I calculated the surface energy, band gap and ionisation energy for 10 films that contain magnesium with PBEsol, using VASP, and put the results in the table below.

| crystal | crystal structure | film | surface energy (J/m²) | band gap (eV) | ionisation energy (eV) |
|---|---|---|---|---|---|
| Mg2Ge(111) | antifluorite | 3.7 Å | 0.70 | 0.6 | 3.5 |
| Mg2Si(111) | antifluorite | 7.3 Å | 0.68 | 0.7 | 3.4 |
| Mg2ZnS3(11-20) | P-3m1 | 7.3 Å | 0.78 | 1.6 | 5.3 |
| Mg2Zn3Se2S3(11-20) | R3m | 3.9 Å | 0.39 | 2.9 | 6.3 |
| CaMg2Bi2(11-20) | P-3m1 | 4.7 Å | 0.54 | 1.2 | 4.5 |
| MgSiO3(100) | C2/m | 10.3 Å | 1.13 | 3.2 | 6.5 |
| MgF2(110) | rutile | 16.4 Å | 0.68 | 5.9 | 8.9 |
| MgO(110) | rock salt | 16.4 Å | 2.35 | 2.2 | 4.7 |
| MgZn4Se4S(11-20) | R3m | 8.0 Å | 0.41 | 2.1 | 5.8 |
| Mg2Pt3O8(0001) | R-3m | 4.8 Å | 0.81 | 1.6 | 4.4 |

There is a general tendency for the band gap to be larger where the ionisation energy is higher, with some exceptions. Mg2Ge(111) and Mg2Si(111) go against it. The ionisation energy of Mg2Ge(111) is higher than that of Mg2Si(111) (3.5 eV and 3.4 eV), but the band gap of Mg2Ge(111) is smaller: 0.6 eV compared with 0.7 eV. The band gap ranges from 0.6 eV for Mg2Ge(111) up to 5.9 eV for MgF2(110).